## Crystals that contain zinc: calculated refractive index, minimum direct gap, volume per atom and maximum zone-centre phonon frequency without LO shift

The table below lists the refractive index, minimum direct gap, volume per atom and maximum zone-centre phonon frequency without LO shift of 12 crystals that contain zinc, all calculated with r2SCAN+D4 in the unnamed code.

| crystal | structure | long-wavelength refractive index | minimum direct gap (eV) | volume per atom (Å³) | max. phonon at Γ, no LO shift (cm⁻¹) |
|---|---|---|---|---|---|
| RbZnF3 | cubic perovskite | 1.549 | 6.3 | 13.768 | 380.88 |
| ZnO2 | Pa-3 | 1.947 | 3.0 | 9.559 | 885.42 |
| Ca2ZnO3 | P-3m1 | 1.981 | 4.0 | 12.159 | 538.17 |
| SrZn2O3 | Immm | 2.034 | 2.6 | 12.199 | 592.59 |
| Mg3Zn2CdSe3S3 | P31m | 2.220 | 2.4 | 23.439 | 347.46 |
| MgZnCd2S4 | Pm | 2.221 | 2.3 | 22.949 | 344.10 |
| Zn2GaPN4 | I-4 | 2.259 | 3.5 | 10.483 | 894.02 |
| ZnS | wurtzite | 2.320 | 2.8 | 19.366 | 345.11 |
| ZnS | zinc blende | 2.331 | 2.8 | 19.357 | 278.59 |
| ZnCd2S3 | Imm2 | 2.345 | 1.8 | 23.012 | 318.79 |
| Zn4SeS3 | P3m1 | 2.376 | 2.2 | 20.113 | 342.12 |
| Zn4SeS3 | P-43m | 2.380 | 2.4 | 20.095 | 317.49 |

At 23.439 Å³, the volume per atom of Mg3Zn2CdSe3S3 is largest among these crystals, and at 9.559 Å³, that of ZnO2 is smallest. In these crystals, a larger volume per atom generally goes along with a smaller minimum direct gap. Comparing RbZnF3 with ZnO2 shows a departure from the tendency: RbZnF3 has the larger volume per atom (13.768 Å³ versus 9.559 Å³) but the larger minimum direct gap (6.3 eV versus 3.0 eV). The 7 crystals that contain sulfur have a mean volume per atom of 21.190 Å³, while the mean for the remaining crystals is 11.634 Å³.